For 18 point defects in crystals that contain magnesium, we calculated density of states near the Fermi level and distance to the site's neighbours with PBEsol, using VASP. The results are given in the following table.

| crystal | crystal structure | defect | DOS within 0.4 eV of the Fermi level (states/eV per atom) | mean distance to neighbours (Å) |
|---|---|---|---|---|
| YMg2 | P6_3/mmc | 25% Sr | 1.00 | 3.63 |
| Mg | hcp | Sn-doped, cell of 36 atoms | 0.38 | 3.18 |
| MgZrSb2 | R-3m | Sn-doped, cell of 28 atoms | 0.49 | 2.95 |
| LaMgNi4 | F-43m | Zn-doped, cell of 24 atoms | 0.85 | 2.92 |
| Li7Mg | P-6m2 | Zn-doped, cell of 48 atoms | 0.45 | 2.91 |
| MgAg3 | I4/mmm | Cd-doped, cell of 32 atoms | 0.28 | 2.90 |
| Mg4InSb | R-3m | Ge-doped, cell of 24 atoms | 0.23 | 2.84 |
| MgAgSb | half-Heusler | Ge-doped, cell of 24 atoms | 0.16 | 2.70 |
| LiMgPtSn | F-43m | Zn-doped, cell of 32 atoms | 0.26 | 2.69 |
| MgAl2Cu | Cmcm | 12.5% Au | 0.27 | 2.67 |
| MgNi2Sb | Heusler | Ge-doped, cell of 32 atoms | 0.46 | 2.51 |
| Mg2WB6 | P6/mmm | Zn-doped, cell of 36 atoms | 0.22 | 2.51 |
| Mg2Mn3AlSe8 | R-3m | Ga-doped, cell of 28 atoms | 0.42 | 2.47 |
| GdMgNi4 | F-43m | Cu-doped, cell of 24 atoms | 0.81 | 2.46 |
| MgCu2 | R-3m | 6.25% Fe, −1.5% biaxial strain in the (111) plane | 0.46 | 2.44 |
| Mg4VN4 | P-43m | 12.5% C | 0.26 | 2.17 |
| MgNi2O4 | I4_1/a | 12.5% Mn | 0.39 | 1.90 |
| MgSi2B2 | Pnnm | 25% N | 0.30 | 1.64 |

For these crystals, knowing the distance to the site's neighbours says little about the density of states near the Fermi level. Ga-doped Mg2Mn3AlSe8 and Cu-doped GdMgNi4 have nearly the same distance to the site's neighbours (2.47 Å and 2.46 Å), but their density of states near the Fermi level differs clearly: 0.42 states/eV per atom against 0.81 states/eV per atom. Among these crystals, YMg2 with 25% Sr has the largest distance to the site's neighbours (3.63 Å), while MgSi2B2 with 25% N has the smallest (1.64 Å).